Bulk modulus and elastic constant C13 of crystals of space group P3m1

Listed here are 8 crystals of space group P3m1 together with their bulk modulus and elastic constant C13, each value having been calculated at the PET-MAD-S 1.6+D3(BJ) level in UPET.

```
crystal,bulk modulus (GPa),C13 (GPa)
In8Te2Se3S3,28.59,13
Al2InP2N,94.43,63
Ga8Se7S,34.73,11
GaInS2,36.07,13
ZnHgBiI,29.86,17
YScAlN3,192.84,81
Al2CS,99.73,32
Mg3CdSeS3,57.49,40
```

- As a rule, those crystals whose elastic constant C13 is higher also have a bulk modulus that is higher.
- Not every crystal fits. In8Te2Se3S3 has a higher elastic constant C13 than Ga8Se7S (13 GPa against 11 GPa), but a lower bulk modulus (28.59 GPa against 34.73 GPa).
- For the 3 crystals that contain aluminium, the bulk modulus averages 129.00 GPa. The other crystals have a mean value of 37.35 GPa.